## Computed longitudinal speed of sound, lattice parameter a and formation energy of crystals of space group R32 that contain oxygen

Here we have 6 crystals of space group R32 that contain oxygen. Their longitudinal speed of sound, lattice parameter a and formation energy were computed with SevenNet-l3i5+D3(BJ), using SevenNet 0.13.0.

```
crystal	longitudinal speed of sound (km/s)	a (Å)	formation energy (eV/atom)
CdSnO3	5.401	5.62	-1.47
ScAlO3	9.273	5.08	-3.28
YInO3	6.052	5.66	-2.59
AlGaO3	8.432	4.91	-2.50
ZnCdC2O6	5.849	4.83	-1.42
ScIn3O6	6.207	5.50	-2.12
```

On the whole, a crystal with a higher longitudinal speed of sound usually has a lower formation energy. Look at AlGaO3 and YInO3 to see that the rule is not strict: AlGaO3 has a higher longitudinal speed of sound (8.432 km/s against 6.052 km/s), but a higher formation energy (−2.50 eV/atom against −2.59 eV/atom). Of all entries, ZnCdC2O6 has the highest formation energy, at −1.42 eV/atom, and ScAlO3 the lowest, at −3.28 eV/atom.